### Densities of states near the Fermi level for a set of crystals that contain copper

Below are the densities of states near the Fermi level for 13 crystals that contain copper, calculated with HSE06 as implemented in the unnamed code. Before these calculations, all structures had been relaxed with r2SCAN. The mean atomic mass column comes straight from the chemical formula rather than from the calculations.

| crystal | structure | DOS within 0.2 eV of the Fermi level (states/eV per atom) | mean atomic mass (u) |
|---|---|---|---|
| InCuAu2 | P4/mmm | 0.24 | 143.1 |
| BaCuTe2 | P4/nmm | 0.17 | 114.0 |
| BaCuSn3 | I4mm | 0.24 | 111.4 |
| In4NiCu | P4/mmm | 0.29 | 96.9 |
| TaAlCu | Imma | 0.39 | 90.5 |
| In2Cu3Ag | P3m1 | 0.24 | 88.0 |
| CaCu2Sn2 | Cmcm | 0.28 | 80.9 |
| Al2CuIr | Cmme | 0.05 | 77.4 |
| BaAl3Cu | I4mm | 0.38 | 56.4 |
| YCu2Si2 | I4/mmm | 0.19 | 54.4 |
| AlCu3 | P6_3/mmc | 0.27 | 54.4 |
| Al2CoCu | Cmme | 0.07 | 44.1 |
| Ti5Al4Cu | P4/mmm | 0.56 | 41.1 |

Of all the entries, Ti5Al4Cu shows the highest density of states near the Fermi level (0.56 states/eV per atom) and Al2CuIr the lowest (0.05 states/eV per atom). There is no obvious connection between the mean atomic mass and the density of states near the Fermi level across these crystals.